## Band gaps across crystals that contain oxygen

The table collects HSE06@PBE results from GPAW 26.7.0 for the band gaps of 13 crystals that contain oxygen. A relaxation with LDA provides the crystal structures used here. The mean atomic mass follows from the formula alone and is not a result of the calculations.

| crystal | structure | mean atomic mass (u) | band gap (eV) |
|---|---|---|---|
| LiGaO2 | R-3m | 27.17 | 6.180 |
| MgZrO3 | Amm2 | 32.71 | 3.539 |
| NaNbO3 | R3c | 32.78 | 4.701 |
| Nb2O5 | I4/mmm | 37.97 | 2.918 |
| MgSnO3 | R-3 | 38.20 | 4.616 |
| SrZrO3 | Amm2 | 45.37 | 5.449 |
| GaInO3 | R3c | 46.51 | 3.571 |
| BaSrZnMoO6 | F-43m | 48.23 | 4.075 |
| Sr3MgPtO6 | R-3c | 52.57 | 4.591 |
| CaHfO3 | cubic perovskite | 53.31 | 5.607 |
| Sr2TaBiO6 | I4/m | 66.12 | 3.779 |
| ZrSnPb2O6 | R3m | 72.03 | 4.399 |
| Cs4WSeO6 | P3 | 74.20 | 3.515 |

The largest band gap belongs to LiGaO2, with 6.180 eV. At the other end, the band gap of Nb2O5 is smallest, with 2.918 eV. No consistent trend links the mean atomic mass to the band gap among the crystals listed. Nb2O5 and MgSnO3 have nearly the same mean atomic mass (37.97 u and 38.20 u), but their band gap differs clearly (2.918 eV against 4.616 eV).